For 14 crystals of space group R32, the band gaps given in the table were obtained from PBEsol calculations performed with Quantum ESPRESSO 7.5. All calculations were carried out on structures that had been relaxed beforehand using PBE. The mean atomic mass requires no calculation, as it is fixed by the chemical formula.

| crystal | band gap (eV) | mean atomic mass (u) |
|---|---|---|
| SnO2 | 2.02 | 50.24 |
| ZrTi2PbO6 | 0.00 | 49.02 |
| Ni3S2 | 0.00 | 48.04 |
| GaInO3 | 1.32 | 46.51 |
| SrGeO3 | 1.30 | 41.65 |
| BaZrAl2O6 | 3.04 | 37.85 |
| SrZrAl2O6 | 3.47 | 32.88 |
| CaSc2NbO6 | 0.00 | 31.89 |
| CrFeO3 | 0.00 | 31.17 |
| CaZrAl2O6 | 3.68 | 28.13 |
| MgZrAl2O6 | 3.69 | 26.55 |
| ScAlO3 | 4.30 | 23.99 |
| SiO2 | 5.60 | 20.03 |
| CO2 | 5.73 | 14.67 |

In the series MgZrAl2O6 3.69 eV, CaZrAl2O6 3.68 eV, SrZrAl2O6 3.47 eV, BaZrAl2O6 3.04 eV, in which a single element is replaced by the next one down its group, the band gap decreases at each step. A smaller band gap is mostly found in crystals whose mean atomic mass is higher. This trend does not hold for every pair, however. Of SnO2 and CaSc2NbO6, SnO2 has the higher mean atomic mass (50.24 u against 31.89 u), yet its band gap (2.02 eV) is larger than that of CaSc2NbO6 (0.00 eV). For the 5 crystals that contain aluminium, the mean band gap amounts to 3.64 eV, whereas the other crystals have a mean of 1.77 eV.